For 20 crystals that contain silver, the table gives the longitudinal speed of sound, transverse speed of sound and elastic constant C12. These are calculated values, obtained with PBEsol in GPAW 26.7.0.

\begin{tabular}{lrrrr}
\hline
crystal & structure & longitudinal speed of sound (km/s) & transverse speed of sound (km/s) & C12 (GPa) \\
\hline
MgAgF3 & cubic perovskite & 5.2 & 2.75 & 52.4 \\
Cs2AgBiBr6 & Fm-3m & 2.8 & 1.38 & 17.1 \\
ZrAg & P4/nmm & 4.8 & 2.52 & 102.6 \\
Cs2GaAgF6 & Fm-3m & 3.6 & 1.64 & 43.6 \\
AgBr & rock salt & 3.1 & 1.24 & 39.5 \\
InAgSe2 & P-4m2 & 3.6 & 1.57 & 36.0 \\
AgAuI2 & R3m & 2.6 & 0.98 & 36.3 \\
Mg3Ag2Te4 & P-43m & 3.4 & 1.48 & 36.6 \\
AlAgHg2Te4 & I-42m & 3.1 & 1.53 & 39.4 \\
MgAgSn & half-Heusler & 4.0 & 1.99 & 52.9 \\
Cs2InAgCl6 & Fm-3m & 3.4 & 1.72 & 23.7 \\
Li2AlAg & F-43m & 4.9 & 2.75 & 47.0 \\
Cu3AgO2 & R-3m & 4.0 & 1.30 & 68.4 \\
Ti3Ag & Cu3Au type & 4.9 & 1.78 & 112.1 \\
Cs3AgO & P6\_3/mmc & 1.7 & 0.92 & 4.7 \\
Ta7Ag & Im-3m & 4.2 & 2.00 & 167.8 \\
BaAgBi & P6\_3/mmc & 3.1 & 1.80 & 36.0 \\
LiAg7 & Fm-3m & 4.0 & 1.94 & 90.9 \\
BaAg2S2 & P-3m1 & 3.8 & 1.75 & 41.6 \\
InCd2AgSe4 & I-42m & 3.6 & 1.62 & 48.4 \\
\hline
\end{tabular}

Of all the crystals in the table, Ta7Ag has the highest elastic constant C12, 167.8 GPa, and Cs3AgO the lowest, 4.7 GPa. As a rule of thumb, a higher longitudinal speed of sound goes with a higher elastic constant C12 in this table, with some exceptions. InAgSe2 and AgBr go against this. Although InAgSe2 has the higher longitudinal speed of sound of the two (3.6 km/s and 3.1 km/s), its elastic constant C12 of 36.0 GPa is lower than the 39.5 GPa of AgBr. Splitting the table in two, we find a mean elastic constant C12 of 22.3 GPa for the 4 crystals that contain caesium and of 63.0 GPa for the rest.